We ran PBE calculations in the unnamed code on 8 films with (10-10) faces that contain tellurium, and what you see in the table are the resulting ionisation energy and minimum direct gap.

| crystal | crystal structure | film | ionisation energy (eV) | minimum direct gap (eV) |
|---|---|---|---|---|
| Mg6Te2SeS3(10-10) | P31m | 12.8 Å | 5.951 | 2.55 |
| Zn3Cd3TeSe3S2(10-10) | P31m | 6.3 Å | 5.781 | 1.96 |
| MgTe(10-10) | NiAs type | 18.3 Å | 5.648 | 1.38 |
| Mg2TeSe(10-10) | – | 7 Å, Se at the surface | 5.615 | 1.58 |
| Mg2TeS(10-10) | – | 7 Å, S at the surface | 5.424 | 1.44 |
| CdTe(10-10) | wurtzite | 8.1 Å | 5.339 | 1.38 |
| CdPbTe2(10-10) | R-3m | 5.2 Å | 4.639 | 0.67 |
| HgTe(10-10) | P3_221 | 5.5 Å | 4.328 | 0.39 |

Among these crystals, Mg6Te2SeS3(10-10) has the largest minimum direct gap, 2.55 eV, while HgTe(10-10) has the smallest, 0.39 eV. There's a tendency here. Where the ionisation energy is higher, the minimum direct gap is usually larger as well.

Not every crystal fits, though. MgTe(10-10) has an ionisation energy of 5.648 eV against 5.424 eV for Mg2TeS(10-10), but its minimum direct gap, at 1.38 eV, is smaller than the 1.44 eV of Mg2TeS(10-10). For the minimum direct gap, the 3 crystals that contain selenium give a mean of 2.03 eV, and all the others a mean of 1.05 eV.